The table below lists the density and formation energy of 16 crystals of three elements, calculated with PBE+D3(BJ) in VASP 6.6.1. The mean atomic mass is not a result of the calculations. It follows directly from the chemical formula.

| crystal | structure | density (g/cm³) | mean atomic mass (u) | formation energy (eV/atom) |
|---|---|---|---|---|
| HfTiTe10 | Amm2 | 6.7 | 125.20 | -0.371 |
| InSb3Te6 | R3m | 6.7 | 124.57 | -0.157 |
| Sb6Te8S | C2/m | 6.5 | 118.89 | -0.143 |
| CsTlBr3 | cubic perovskite | 4.9 | 115.40 | -1.319 |
| Sb4As3I3 | Cm | 6.0 | 109.25 | -0.140 |
| Sb4SeS | P-3m1 | 6.2 | 99.68 | -0.122 |
| Mo2PTe2 | R-3m | 7.6 | 95.61 | -0.188 |
| Sc2Te2Se | Cm | 5.9 | 84.82 | -1.233 |
| Sn2SeS3 | P2/m | 4.9 | 68.76 | -0.483 |
| Hf2VS6 | P-3m1 | 5.6 | 66.70 | -1.392 |
| NbMo3S8 | P-6m2 | 5.0 | 53.10 | -1.035 |
| ZnGa2S4 | spinel | 4.3 | 47.58 | -0.741 |
| Al4Se3S | P3m1 | 3.3 | 47.11 | -0.713 |
| Ti3MoS8 | P-6m2 | 3.8 | 41.34 | -1.185 |
| ScAlO3 | P3m1 | 3.6 | 23.99 | -3.187 |
| AlB2P3 | Amm2 | 2.2 | 23.59 | 0.335 |

Of all entries, Mo2PTe2 has the highest density (7.6 g/cm³) and AlB2P3 the lowest (2.2 g/cm³). A higher density mostly goes with a higher mean atomic mass in this table.

Compare Sc2Te2Se and CsTlBr3: the density is 5.9 g/cm³ for Sc2Te2Se and 4.9 g/cm³ for CsTlBr3, so Sc2Te2Se has the higher density. Its mean atomic mass, however, is lower: 84.82 u against 115.40 u. Why is CsTlBr3 less dense than Sc2Te2Se despite its heavier atoms? Its atoms take up more room (38.8 Å³ against 24.0 Å³), and density is mean atomic mass over volume per atom. The mean density is 3.0 g/cm³ over the 3 crystals that contain aluminium and 5.7 g/cm³ over the rest.